For 10 crystals of three elements, the table gives the formation energy and volume per atom. The values come from calculations with PBEsol+SOC, carried out in the unnamed code.

<table>
<tr><th>crystal</th><th>structure</th><th>formation energy (eV/atom)</th><th>volume per atom (Å³)</th></tr>
<tr><td>InAuTe2</td><td>I-42d</td><td>-0.16</td><td>32.5</td></tr>
<tr><td>AlAuTe2</td><td>I-42d</td><td>-0.21</td><td>29.4</td></tr>
<tr><td>GaInAs2</td><td>P-4m2</td><td>-0.24</td><td>25.3</td></tr>
<tr><td>MgHfSe3</td><td>R-3</td><td>-1.23</td><td>23.4</td></tr>
<tr><td>MgSiSe3</td><td>R-3</td><td>-0.64</td><td>21.0</td></tr>
<tr><td>GaAuS2</td><td>I-42d</td><td>-0.37</td><td>20.7</td></tr>
<tr><td>CuSbSe2</td><td>R-3m</td><td>-0.12</td><td>20.5</td></tr>
<tr><td>Zr3CN2</td><td>P-3m1</td><td>-1.63</td><td>12.1</td></tr>
<tr><td>AgH2N</td><td>I-4</td><td>0.14</td><td>11.0</td></tr>
<tr><td>Ti3CN2</td><td>P-3m1</td><td>-1.61</td><td>9.5</td></tr>
</table>

Sorting the crystals by volume per atom leaves their formation energies without a recognizable pattern. The volume per atom ranges from 9.5 Å³ for Ti3CN2 to 32.5 Å³ for InAuTe2. The 3 crystals that contain nitrogen have a mean volume per atom of 10.9 Å³. The others average 24.7 Å³.